Here we look at 10 films with (111) faces that contain nickel. Their density of states near the Fermi level and net spin moment per atom were calculated in SIESTA with PBEsol, and the table below shows the results.

```
crystal,crystal structure,film,DOS within 0.2 eV of the Fermi level (states/eV per atom),net moment per atom (μB)
V2Ni3Si4(111),–,"9 Å, V at the surface",0.73,0.299
Ni6CuPt(111),–,"8 Å, Pt at the surface",1.61,0.454
MnNi3(111),Cu3Au type,6.1 Å,1.39,1.307
Ni(111),fcc,12.0 Å,1.75,0.661
CoNi6Cu(111),–,"8 Å, Co at the surface",1.37,0.678
Ni6CuAg(111),–,"8 Å, Ag at the surface",1.35,0.394
Ni2Pd3(111),–,"11 Å, Ni at the surface",1.91,0.526
FeNi3(111),Cu3Au type,8.1 Å,0.82,1.207
Ni3Cu(111),–,"8 Å, Cu at the surface",1.38,0.389
Fe3Ni(111),Cu3Au type,6.0 Å,1.13,2.157
```

The net spin moment per atom is largest for Fe3Ni(111), at 2.157 μB, and smallest for V2Ni3Si4(111), at 0.299 μB. The net spin moment per atom and the density of states near the Fermi level do not appear to be related in any clear way for these crystals. If we split the table into the 4 crystals that contain copper and the remaining ones, the mean net spin moment per atom is 0.479 μB for the first group and 1.026 μB for the second.